## Distance to the site's neighbours, maximum gap near the Fermi level and change in volume per atom across strontium-doped crystals

Ran 10 strontium-doped crystals in the unnamed code with PBEsol. The table lists the resulting distance to the site's neighbours, maximum gap near the Fermi level and change in volume per atom.

```
crystal    crystal structure                      defect  mean distance to neighbours (Å)  max. gap near the Fermi level (eV)  change in volume (%)
K2Na3Br5              I4/mmm  Sr-doped, cell of 50 atoms                            3.007                               3.846                  1.64
La3NbO7                 Pnma  Sr-doped, cell of 44 atoms                            2.554                               3.022                  0.20
BaCaTi2O6               Amm2  Sr-doped, cell of 40 atoms                            2.776                               2.153                 -2.20
Ba3AlAs3                Cmce  Sr-doped, cell of 28 atoms                            3.351                               0.601                 -0.91
CaAl2O4               P2_1/m  Sr-doped, cell of 28 atoms                            2.483                               5.004                  1.90
PaNa3F8               I4/mmm  Sr-doped, cell of 24 atoms                            2.440                               5.001                  4.85
LaLuY2O6                  Pm  Sr-doped, cell of 30 atoms                            2.575                               3.848                  2.75
Ba2ScNbO6              Fm-3m  Sr-doped, cell of 40 atoms                            2.312                               2.630                  4.09
Ba2ZrO4               I4/mmm  Sr-doped, cell of 35 atoms                            2.807                               3.020                 -0.83
Ba2MgAs2              Cmc2_1  Sr-doped, cell of 30 atoms                            3.249                               0.832                 -0.92
```

Sr-doped Ba3AlAs3 has the largest distance to the site's neighbours in the table, 3.351 Å. Sr-doped Ba2ScNbO6 has the smallest, 2.312 Å. Crystals with a larger change in volume per atom mostly have a smaller distance to the site's neighbours. Not without exceptions. Sr-doped K2Na3Br5 and Sr-doped BaCaTi2O6 go against this. Change in volume per atom: 1.64 % for Sr-doped K2Na3Br5, -2.20 % for Sr-doped BaCaTi2O6. Distance to the site's neighbours: 3.007 Å for Sr-doped K2Na3Br5, 2.776 Å for Sr-doped BaCaTi2O6. So Sr-doped K2Na3Br5 has the larger change in volume per atom but the larger distance to the site's neighbours. Split the table. The 6 crystals that contain oxygen have a mean distance to the site's neighbours of 2.584 Å. The remaining ones have 3.012 Å.